# Calculated band gap and formation energy of crystals that contain arsenic

The band gap and formation energy of 20 crystals that contain arsenic were computed with ABINIT, using PBE, and are shown in the following table. Mind that the mean atomic mass is not calculated here. It is fixed by the chemical formula.

| crystal | band gap (eV) | mean atomic mass (u) | formation energy (eV/atom) |
|---|---|---|---|
| Al4B2Sb4AsP (P3m1) | 0.00 | 60 | 0.022 |
| B4AsPN2 (R3m) | 0.00 | 22 | -0.047 |
| Ga2In4Sb3As3 (Cm) | 0.00 | 99 | -0.162 |
| In4AsP2N (R3m) | 0.00 | 76 | -0.012 |
| GaIn2SbAs2 (P3m1) | 0.00 | 95 | -0.164 |
| AlGaIn2As4 (P3m1) | 0.00 | 78 | -0.291 |
| BePbAs2 (R3m) | 0.00 | 92 | 0.063 |
| AlGa3Sb3As (P3m1) | 0.00 | 85 | -0.178 |
| InBAsP (Pmm2) | 0.00 | 58 | 0.136 |
| Ga2Tl2SbAsP2 (Pmm2) | 0.00 | 101 | -0.022 |
| AlGaInAs3 (Cm) | 0.16 | 73 | -0.334 |
| Mg6Sb3As (Cm) | 0.21 | 59 | -0.420 |
| Al2In2SbAs3 (Fmm2) | 0.27 | 79 | -0.281 |
| Al3Ga2Sb3As2 (Cm) | 0.33 | 74 | -0.246 |
| Al4Sb2AsP (R3m) | 0.41 | 57 | -0.305 |
| AlIn2AsP2 (Cm) | 0.71 | 66 | -0.333 |
| AlInAsP (Pmm2) | 0.88 | 62 | -0.379 |
| Al5Sb3As2 (I-4m2) | 1.05 | 65 | -0.273 |
| TaAsO4 (Cmmm) | 1.09 | 53 | -1.928 |
| Ga4AsP3 (Amm2) | 1.10 | 56 | -0.405 |

The formation energy ranges from -1.928 eV/atom for TaAsO4 to 0.136 eV/atom for InBAsP. On the whole, a larger band gap goes together with a lower formation energy in this table. One exception is Al5Sb3As2. Its band gap is larger than that of Mg6Sb3As (1.05 eV against 0.21 eV), and still its formation energy, at -0.273 eV/atom, is higher than that of Mg6Sb3As, at -0.420 eV/atom. TaAsO4 and Ga4AsP3 have nearly the same band gap (1.09 eV and 1.10 eV) but clearly different formation energy (-1.928 eV/atom and -0.405 eV/atom).